Crystals that contain cobalt: net spin moments per atom

What follows is a table of 12 crystals that contain cobalt together with their net spin moments per atom. The values are not measured but calculated, using vdW-DF2 as implemented in SIESTA 5.4.2. It should be said that the structures were not relaxed in these calculations but had been relaxed beforehand with PBEsol. The mean atomic mass is listed alongside the calculated values, although it follows simply from the composition given by the formula.

```
crystal	mean atomic mass (u)	net moment per atom (μB)
MgCoO2 (R-3m)	28.8	0.750
Al2Co3Cu3 (Amm2)	52.7	0.310
TiCo (P4/nmm)	53.4	0.477
MnFeCoNi (Pmm2)	57.1	0.000
CoNi (WC type)	58.8	1.145
Co2Ge (Pnma)	63.5	0.341
FeCo2Ni4Ag (Pmm2)	64.5	1.010
Co3Ni2Ru (P3m1)	65.9	0.927
CoNiRu (P2_1/m)	72.9	0.497
Fe3CoNiPt (Pm)	80.0	1.768
Mn3Co2Ni4Pt3 (P2/m)	91.9	1.324
MnCoNiPt (Pmmm)	91.9	1.216
```

Of the crystals listed, Fe3CoNiPt has the largest net spin moment per atom, 1.768 μB, and MnFeCoNi the smallest, at 0.000 μB. Comparing the mean atomic mass with the net spin moment per atom, one finds that the two mostly rise together, a higher mean atomic mass going with a larger net spin moment per atom in most of the table. A departure from this tendency is seen for CoNiRu and CoNi. Of the two, CoNiRu has the higher mean atomic mass, 72.9 u compared with 58.8 u, whereas its net spin moment per atom, 0.497 μB, is smaller than the 1.145 μB of CoNi. The tendency is broken as well by MnFeCoNi and MgCoO2. Of the two, MnFeCoNi has the higher mean atomic mass (57.1 u against 28.8 u), whereas its net spin moment per atom is smaller: 0.000 μB for MnFeCoNi and 0.750 μB for MgCoO2. A mean net spin moment per atom of 1.436 μB is found for the 3 crystals that contain platinum, and of 0.606 μB for the rest.